Computed density of states near the Fermi level, mean nearest-neighbour distance and density of crystals of two elements

The table lists density of states near the Fermi level, mean nearest-neighbour distance and density for 17 crystals of two elements. We compute every value with PW91, running SIESTA.

| crystal | DOS within 0.2 eV of the Fermi level (states/eV per atom) | mean nearest-neighbour distance (Å) | density (g/cm³) |
|---|---|---|---|
| VN (wurtzite) | 0.503 | 1.869 | 5.01 |
| PdO2 (rutile) | 0.871 | 1.991 | 6.88 |
| Ti4O5 (I4/m) | 0.446 | 2.045 | 4.91 |
| SiC (NiAs type) | 0.125 | 2.054 | 3.84 |
| LaH2 (fluorite) | 0.317 | 2.449 | 5.17 |
| RuSi (R-3m) | 0.569 | 2.520 | 7.95 |
| LaCo5 (P6/mmm) | 1.650 | 2.528 | 8.26 |
| TiSi (rock salt) | 0.300 | 2.553 | 3.79 |
| Ti2V (P-6m2) | 1.454 | 2.642 | 5.09 |
| ReW (CsCl type) | 0.904 | 2.731 | 19.59 |
| CaPd5 (P6/mmm) | 0.933 | 2.750 | 8.64 |
| WMo (CsCl type) | 0.534 | 2.752 | 14.48 |
| NbRu (R-3m) | 1.309 | 2.784 | 10.00 |
| LaGa2 (P6/mmm) | 0.538 | 2.790 | 6.35 |
| SrIr2 (cubic Laves) | 1.099 | 2.901 | 13.43 |
| ZrAl3 (Cu3Au type) | 0.459 | 2.906 | 4.12 |
| LuAl3 (Cu3Au type) | 0.326 | 2.961 | 5.79 |

Of all these crystals, TiSi shows the lowest density at 3.79 g/cm³, while ReW reaches 19.59 g/cm³, the highest density here. When the density goes up, the density of states near the Fermi level mostly goes up with it. Take WMo and Ti2V. The density of WMo is higher, 14.48 g/cm³ against 5.09 g/cm³, but its density of states near the Fermi level, 0.534 states/eV per atom, is lower than that of Ti2V, 1.454 states/eV per atom. The 3 crystals that contain titanium have a mean density of 4.60 g/cm³, and the others have one of 8.54 g/cm³. The density doesn't separate LaH2 from Ti2V (5.17 g/cm³ against 5.09 g/cm³), but the density of states near the Fermi level does: 0.317 states/eV per atom against 1.454 states/eV per atom.